What follows is a table of 9 crystals of the Cu3Au type that contain indium, each given with its elastic constant C12, transverse speed of sound and Grüneisen parameter. None of these figures was measured: they come from calculations with PBEsol, carried out in VASP.

```
crystal  C12 (GPa)  transverse speed of sound (km/s)  Grüneisen parameter at 300 K
Sc3In         48.8                             2.772                           1.3
InCu3        118.5                             2.130                           2.5
LaIn3         39.2                             2.075                           1.9
InPd3        157.0                             2.058                           2.4
InPt3        194.1                             2.045                           2.7
YIn3          43.8                             2.007                           1.9
LuIn3         46.5                             1.747                           2.0
InAg3         95.5                             1.620                           2.7
InAu3        133.4                             1.057                           4.2
```

The spread in elastic constant C12 is bounded by LaIn3, at 39.2 GPa, and InPt3, at 194.1 GPa. Read row by row, the table suggests that the elastic constant C12 mostly follows the Grüneisen parameter upward. The tendency does not hold everywhere. For InAg3, the Grüneisen parameter is 2.7, above the 2.4 of InPd3, but the elastic constant C12 of InAg3, 95.5 GPa, is lower than that of InPd3, 157.0 GPa. The elastic constant C12 shows no uniform trend in the series InCu3 118.5 GPa, InAg3 95.5 GPa, InAu3 133.4 GPa, even though only one element descends through its group.